Calculated elastic constant C11 and longitudinal speed of sound for crystals that contain palladium

For 14 crystals that contain palladium, the elastic constant C11 and longitudinal speed of sound given here come from PBEsol calculations run in VASP.

<table>
<tr><th>crystal</th><th>structure</th><th>C11 (GPa)</th><th>longitudinal speed of sound (km/s)</th></tr>
<tr><td>Co3PdSi4</td><td>R3</td><td>350.09</td><td>6.95</td></tr>
<tr><td>CoPdSi4</td><td>P4/mmm</td><td>242.20</td><td>6.53</td></tr>
<tr><td>V3Pd2</td><td>I4/mmm</td><td>265.28</td><td>5.63</td></tr>
<tr><td>FePd</td><td>P4/mmm</td><td>364.95</td><td>5.56</td></tr>
<tr><td>ZrPdGe</td><td>half-Heusler</td><td>199.91</td><td>5.31</td></tr>
<tr><td>BaPdO2</td><td>P4/mmm</td><td>254.61</td><td>5.16</td></tr>
<tr><td>CaPd5</td><td>P6/mmm</td><td>205.47</td><td>4.91</td></tr>
<tr><td>HfPdGe</td><td>half-Heusler</td><td>203.25</td><td>4.65</td></tr>
<tr><td>PdPt</td><td>P4/mmm</td><td>370.11</td><td>4.50</td></tr>
<tr><td>LaPd3</td><td>Cu3Au type</td><td>193.53</td><td>4.37</td></tr>
<tr><td>AgPd2Sn</td><td>P4/mmm</td><td>199.68</td><td>4.30</td></tr>
<tr><td>Hf2Pd</td><td>I4/mmm</td><td>239.11</td><td>4.12</td></tr>
<tr><td>In2AuPd2</td><td>P3m1</td><td>169.31</td><td>3.78</td></tr>
<tr><td>InAu2Pd</td><td>P4/mmm</td><td>182.38</td><td>3.62</td></tr>
</table>

Among these crystals, the highest longitudinal speed of sound belongs to Co3PdSi4 and the lowest longitudinal speed of sound to InAu2Pd. Where the longitudinal speed of sound is higher, the elastic constant C11 is mostly higher too. CoPdSi4 and PdPt go against this tendency: CoPdSi4 has the higher longitudinal speed of sound (6.53 km/s against 4.50 km/s), yet its elastic constant C11 is lower (242.20 GPa against 370.11 GPa). The comparison of ZrPdGe with Hf2Pd gives one more exception. Although ZrPdGe has the higher longitudinal speed of sound of the two, 5.31 km/s against 4.12 km/s, its elastic constant C11 of 199.91 GPa is lower than the 239.11 GPa found for Hf2Pd. A close longitudinal speed of sound, 5.63 km/s against 5.56 km/s, does not give V3Pd2 and FePd a close elastic constant C11, which is 265.28 GPa against 364.95 GPa.